Below are outward shift of the neighbours, defect formation energy, maximum shift of a host atom and gap between filled and empty levels for 13 point defects in crystals that contain oxygen. The values were computed with PBE, using the unnamed plane-wave code.

| crystal | crystal structure | defect | mean outward shift of neighbours (Å) | defect formation energy (eV) | max. shift of a host atom (Å) | gap between filled and empty levels (eV) |
|---|---|---|---|---|---|---|
| Na6CuAuO4 | Cmmm | Na vacancy (site 3 of 4), cell of 47 atoms | 0.2 | 2.3 | 0.406 | 0.000 |
| InCuO2 | R-3m | In vacancy, cell of 27 atoms | 0.3 | 5.1 | 0.269 | 0.000 |
| MgZn3Cd2O6 | Cm | Cd vacancy (site 1 of 2), cell of 35 atoms | 0.1 | 4.6 | 0.187 | 0.000 |
| AlGa3O6 | Cm | Ga vacancy (site 2 of 3), cell of 39 atoms | 0.1 | 8.9 | 0.170 | 0.064 |
| ZrHfTi2O8 | I-4 | O vacancy (site 2 of 2), cell of 23 atoms | -0.1 | 5.5 | 0.208 | 0.540 |
| ZnCr2O4 | I4_1/amd | O vacancy, cell of 27 atoms | -0.1 | 4.5 | 0.368 | 0.827 |
| LuScTa2O8 | C2 | O vacancy (site 2 of 4), cell of 23 atoms | 0.0 | 5.6 | 0.101 | 1.115 |
| ZrHfSi2O8 | I-4m2 | O vacancy (site 1 of 2), cell of 35 atoms | -0.2 | 5.6 | 0.216 | 2.837 |
| YAlO3 | Pnma | O vacancy (4-fold site), cell of 39 atoms | 0.0 | 6.4 | 0.038 | 2.673 |
| MgO | wurtzite | Mg vacancy, cell of 47 atoms | 0.3 | 3.3 | 0.352 | 0.000 |
| CuAsH2O4 | Pna2_1 | H vacancy (site 2 of 2), cell of 31 atoms | 0.0 | 0.5 | 0.599 | 0.000 |
| Rb2SnO2 | P2_12_12_1 | O vacancy (4-fold site), cell of 39 atoms | -0.2 | 3.8 | 0.260 | 1.163 |
| AlGaIn2O6 | P-6m2 | Al-on-Ga antisite, cell of 40 atoms | -0.1 | -2.8 | 0.059 | 1.718 |

Of the crystals listed, 3 contain copper. Their mean gap between filled and empty levels is 0.000 eV, against 1.094 eV for the others. As a tendency, gap between filled and empty levels is smaller in crystals whose outward shift of the neighbours is larger. The O vacancy in YAlO3 and the O vacancy in ZrHfTi2O8 depart from this. The outward shift of the neighbours of the O vacancy in YAlO3 is larger (0.0 Å against -0.1 Å), but its gap between filled and empty levels is larger (2.673 eV against 0.540 eV). The defects are neutral. Energies refer to atoms exchanged with the pure elements.